Calculated maximum gap near the Fermi level and maximum atomic spin moment for point defects in crystals that contain oxygen

Each row below is one of 9 point defects in crystals that contain oxygen, with its maximum gap near the Fermi level and maximum atomic spin moment as calculated by ABINIT using PBE.

| crystal | crystal structure | defect | max. gap near the Fermi level (eV) | max. spin moment of an atom (μB) |
|---|---|---|---|---|
| LuYTa2O8 | P2 | Li interstitial, cell of 25 atoms | 4.22 | 0.27 |
| ScAl2GaO6 | R3 | Sc vacancy, cell of 39 atoms | 3.78 | 0.50 |
| Sr2Li2Mg2O5 | P-3m1 | Sr vacancy, cell of 32 atoms | 3.70 | 0.19 |
| Al3GaO6 | R3 | Ge-doped, cell of 40 atoms | 3.07 | 0.31 |
| Si2N2O | Cmc2_1 | S-doped, cell of 30 atoms | 2.68 | 0.26 |
| NaHO | P2_1/m | O interstitial, cell of 25 atoms | 2.64 | 1.04 |
| LiO | P6_3/mmc | F-doped, cell of 32 atoms | 2.06 | 0.30 |
| ZnGa2O4 | spinel | Ga vacancy, cell of 27 atoms | 1.84 | 0.34 |
| ZnSnO3 | R-3 | In-doped, cell of 40 atoms | 1.22 | 0.07 |

In this table, maximum gap near the Fermi level and maximum atomic spin moment do not appear to be related in any clear way.